Results for crystals that contain tantalum, Fermi velocity, volume per atom and formation energy

Below, the Fermi velocity, volume per atom and formation energy of 7 crystals that contain tantalum are shown. These values were obtained from rVV10 calculations in VASP.

| crystal | mean Fermi velocity (×10⁵ m/s) | volume per atom (Å³) | formation energy (eV/atom) |
|---|---|---|---|
| TaN (rock salt) | 9.5 | 11.1 | −0.843 |
| TaGeSnC (R3m) | 6.4 | 20.7 | 0.328 |
| TaNbN (P3m1) | 5.8 | 14.1 | −0.792 |
| TaNb (CsCl type) | 5.4 | 18.6 | 0.002 |
| TaNbSi (P3m1) | 4.9 | 18.1 | 0.023 |
| TaNbC (P3m1) | 3.5 | 14.4 | −0.519 |
| TaSiGe2 (P-4m2) | 3.2 | 24.5 | 0.663 |

The volume per atom ranges from 11.1 Å³ for TaN to 24.5 Å³ for TaSiGe2. On the whole, the formation energy is higher in crystals whose volume per atom is larger. The trend is not without exceptions. One exception is TaNb compared with TaNbSi: TaNb has the larger volume per atom of the two (18.6 Å³ against 18.1 Å³), yet its formation energy is lower (0.002 eV/atom against 0.023 eV/atom).